The table below contains 10 crystals that contain gallium, together with their effective electron mass and minimum direct gap as calculated in the unnamed code with HSE06. All calculations use crystal structures that had previously been relaxed with r2SCAN.

| crystal | structure | electron mass (mₑ) | minimum direct gap (eV) |
|---|---|---|---|
| Ba3Ga2O6 | I4/mmm | 0.394 | 2.9 |
| LiGaSnS4 | I-4 | 0.392 | 3.4 |
| GaAgO2 | P3m1 | 0.273 | 2.8 |
| GaAuSnS4 | I-4 | 0.210 | 1.9 |
| AlGaSbP | P3m1 | 0.193 | 0.9 |
| AlGa2In2N5 | I-4m2 | 0.169 | 2.0 |
| AlGa2InSb4 | P3m1 | 0.089 | 0.6 |
| AlGaSbAs | P3m1 | 0.077 | 0.4 |
| GaIn4As2P3 | Imm2 | 0.064 | 1.0 |
| GaIn4Sb2P3 | Imm2 | 0.046 | 0.4 |

The 4 crystals that contain antimony have a mean minimum direct gap of 0.6 eV, while the others have a mean of 2.3 eV. Crystals with a larger minimum direct gap tend to have a larger effective electron mass as well. One exception concerns GaIn4As2P3 and AlGa2InSb4. The minimum direct gap is larger for GaIn4As2P3 (1.0 eV) than for AlGa2InSb4 (0.6 eV), while the effective electron mass of GaIn4As2P3, at 0.064 mₑ, is smaller than that of AlGa2InSb4, at 0.089 mₑ.